This table holds band gap and volume per atom of 14 crystals of space group P-43m, all worked out by calculation in VASP 6.6.1 with LAK.

| crystal | band gap (eV) | volume per atom (Å³) |
|---|---|---|
| Al3GaSb4 | 0.83 | 30.7 |
| AlIn3As4 | 0.81 | 28.2 |
| Hf4CoIr3Sb4 | 1.46 | 20.7 |
| Li3VS4 | 2.32 | 25.8 |
| Al3BN4 | 4.39 | 9.3 |
| Al3SbN4 | 0.00 | 12.5 |
| TiAl3N4 | 0.00 | 11.1 |
| Mg3Ag2Se4 | 1.62 | 26.3 |
| Ga4As3P | 1.35 | 23.2 |
| Be3CdSe4 | 3.52 | 20.6 |
| Zr4CoIr3Sb4 | 1.48 | 21.2 |
| Ga3InP4 | 1.87 | 22.4 |
| Ti4CoIr3Sb4 | 1.21 | 19.2 |
| Be4SeS3 | 3.63 | 15.3 |

- There is no steady trend in the band gap across Ti4CoIr3Sb4 1.21 eV, Zr4CoIr3Sb4 1.48 eV, Hf4CoIr3Sb4 1.46 eV, a series in which one element descends one group.
- There is no clear relation between the volume per atom and the band gap in this table.
- Taking the 3 crystals that contain selenium, the band gap averages 2.92 eV, against 1.43 eV for the remainder.